# Crystals that contain titanium, calculated net spin moment per atom, degree of spin polarisation near the Fermi level and density of states near the Fermi level

The table lists net spin moment per atom, degree of spin polarisation near the Fermi level and density of states near the Fermi level for 6 crystals that contain titanium, calculated with r2SCAN+rVV10 in VASP 6.6.1. The geometries come from an earlier relaxation with rev-vdW-DF2. Mean atomic masses are fixed by the formulas and need no calculation.

```
crystal     structure  net moment per atom (μB)  degree of spin polarisation (%)  DOS within 0.2 eV of the Fermi level (states/eV per atom)  mean atomic mass (u)
ZrTiVS6          P3m1                      0.11                             82.0                                                        0.2                  42.5
TiBiO3           P4mm                      0.15                             55.4                                                        0.3                  61.0
TiVPtSe6         P3m1                      0.13                             51.8                                                        0.4                  85.3
TiPtTe2Se2      P-3m1                      0.05                             61.4                                                        0.5                 109.3
Ti2AlFeO6        Pmm2                      0.60                              4.3                                                        0.5                  27.5
TiMoTe2S2       P-6m2                      0.03                             33.0                                                        0.7                  77.2
```

Crystals with a higher density of states near the Fermi level mostly have a lower degree of spin polarisation near the Fermi level. Compare TiPtTe2Se2 with TiVPtSe6. With 0.5 states/eV per atom, TiPtTe2Se2 has the higher density of states near the Fermi level (against 0.4 states/eV per atom), yet its degree of spin polarisation near the Fermi level of 61.4 % is higher than the 51.8 % of TiVPtSe6. Of all entries, ZrTiVS6 has the highest degree of spin polarisation near the Fermi level (82.0 %) and Ti2AlFeO6 the lowest (4.3 %).